# Values of substitution energy, distance to the site's neighbours and change in volume per atom for sulfur-doped crystals that contain bromine

Listed below are 8 sulfur-doped crystals that contain bromine with their substitution energy, distance to the site's neighbours and change in volume per atom. All values were computed with PET-OMat-S using UPET.

```
crystal	crystal structure	defect	substitution energy (eV)	mean distance to neighbours (Å)	change in volume (%)
CsBr	I4/mmm	S-doped, −1.5% biaxial strain in the (001) plane, cell of 32 atoms	2.81	3.511	-0.06
Cs2IBr	I4/mmm	S-doped, −0.8% biaxial strain in the (001) plane, cell of 32 atoms	2.74	3.761	-0.08
La3GaBr3	Pm-3m	S-doped, cell of 28 atoms	-0.46	2.897	-0.64
SrHBr	P4/nmm	S-doped, cell of 48 atoms	1.08	3.141	-0.72
Na3BrO	Pm-3m	S-doped, cell of 40 atoms	1.45	3.094	-1.07
AuBr	Fddd	S-doped, +2% biaxial strain in the (110) plane, cell of 32 atoms	0.96	2.243	-1.60
LiCrPBr	P3m1	S-doped, cell of 36 atoms	0.05	2.576	-2.30
Na4PBr	R-3m	S-doped, cell of 24 atoms	0.57	2.972	-5.10
```

A larger distance to the site's neighbours mostly goes with a higher substitution energy in these crystals. An exception is S-doped La3GaBr3: its distance to the site's neighbours is larger than that of S-doped AuBr (2.897 Å against 2.243 Å), yet its substitution energy is lower (-0.46 eV against 0.96 eV). Defects: neutral. Reference for exchanged atoms: the pure elements.